This table collects PET-OMAD-S results for the Poisson's ratio and entropy at 298 K of 15 crystals that contain oxygen. I performed the calculations with UPET.

| crystal | structure | Poisson's ratio | entropy at 298 K (J/(K·mol of atoms)) |
|---|---|---|---|
| Lu2Si2O7 | C2/m | 0.31 | 19 |
| YCuO2 | P6_3/mmc | 0.31 | 24 |
| Zn2SeO | P-4m2 | 0.36 | 31 |
| Cs2HgO2 | I4/mmm | 0.32 | 44 |
| AlInO3 | P6_3/mmc | 0.30 | 16 |
| SrCaO2 | P4/mmm | 0.23 | 26 |
| SnSO | P2_13 | 0.38 | 25 |
| ZrTiO4 | I4_1/amd | 0.37 | 19 |
| CaMgC2O6 | R-3 | 0.29 | 16 |
| NaSbO3 | R-3 | 0.30 | 20 |
| ZrGeO4 | I4_1/a | 0.32 | 16 |
| NbO | Pm-3m | 0.29 | 21 |
| BaZrO3 | I4/mcm | 0.29 | 26 |
| NaYO2 | R-3m | 0.26 | 23 |
| KSbO3 | R-3 | 0.29 | 22 |

Sorting the crystals by Poisson's ratio reveals no clear pattern in the entropy at 298 K. The Poisson's ratio ranges from 0.23 for SrCaO2 to 0.38 for SnSO.